**Crystals of four elements: Young's modulus, longitudinal speed of sound and mean nearest-neighbour distance**

All values in the table below are results of calculations with PBEsol in Quantum ESPRESSO 7.5. They give the Young's modulus, longitudinal speed of sound and mean nearest-neighbour distance of 6 crystals of four elements.

```
crystal     structure  Young's modulus (GPa)  longitudinal speed of sound (km/s)  mean nearest-neighbour distance (Å)
ScAl2GaN4       P-42m                 201.76                               8.393                                1.938
ZrHfTi2N4        P4mm                 425.44                               7.795                                2.104
Ba2HfTiO6        P4mm                 245.14                               6.281                                2.134
Rb2TaNbO6      P4/mmm                 315.45                               7.271                                2.174
MgZr2IN3       P4/mmm                 146.53                               5.671                                2.299
BaCaMg4As4       P2/m                  85.51                               5.034                                2.755
```

A larger mean nearest-neighbour distance goes, as a rule, with a lower longitudinal speed of sound. A counterexample is provided by Rb2TaNbO6 and Ba2HfTiO6. The mean nearest-neighbour distance is 2.174 Å for Rb2TaNbO6 and 2.134 Å for Ba2HfTiO6, so that of Rb2TaNbO6 is larger. The longitudinal speed of sound is 7.271 km/s for Rb2TaNbO6 and 6.281 km/s for Ba2HfTiO6, so that of Rb2TaNbO6 is higher. Of all crystals listed, BaCaMg4As4 has the largest mean nearest-neighbour distance (2.755 Å) and ScAl2GaN4 the smallest (1.938 Å).